### Calculated density of states near the Fermi level and surface energy of films with (110) faces

For 9 films with (110) faces, the density of states near the Fermi level and surface energy have been calculated with PBE, using VASP 6.6.1. The results are collected in the table below.

```
crystal         crystal structure    film  DOS within 0.2 eV of the Fermi level (states/eV per atom)  surface energy (J/m²)
Mo6C5(110)                   C2/m   4.4 Å                                                       0.81                   2.15
PdIr(110)                  P4/mmm   9.7 Å                                                       1.53                   2.11
TiTaO4(110)                I4_1md   4.8 Å                                                       0.46                   0.96
Ti2MnCo(110)               P4/mmm   8.4 Å                                                       0.84                   2.39
Pt(110)                       fcc   4.2 Å                                                       2.69                   1.97
ZnPb(110)               CsCl type  12.9 Å                                                       0.54                   0.36
Cd2Ni3Sn2(110)               C2/m   3.9 Å                                                       0.72                   0.97
ZrS(110)                   P4/nmm   7.7 Å                                                       0.56                   0.63
WAs2(110)                    C2/m   6.2 Å                                                       0.66                   0.99
```

- Of the crystals in the table, Ti2MnCo(110) has the highest surface energy, at 2.39 J/m², and ZnPb(110) the lowest, at 0.36 J/m².
- In general, the higher the density of states near the Fermi level, the higher the surface energy, with some exceptions.
- One departure from the trend concerns Pt(110) and Mo6C5(110). With a density of states near the Fermi level of 2.69 states/eV per atom, Pt(110) lies above Mo6C5(110) at 0.81 states/eV per atom, but its surface energy, 1.97 J/m², is lower than that of Mo6C5(110), 2.15 J/m².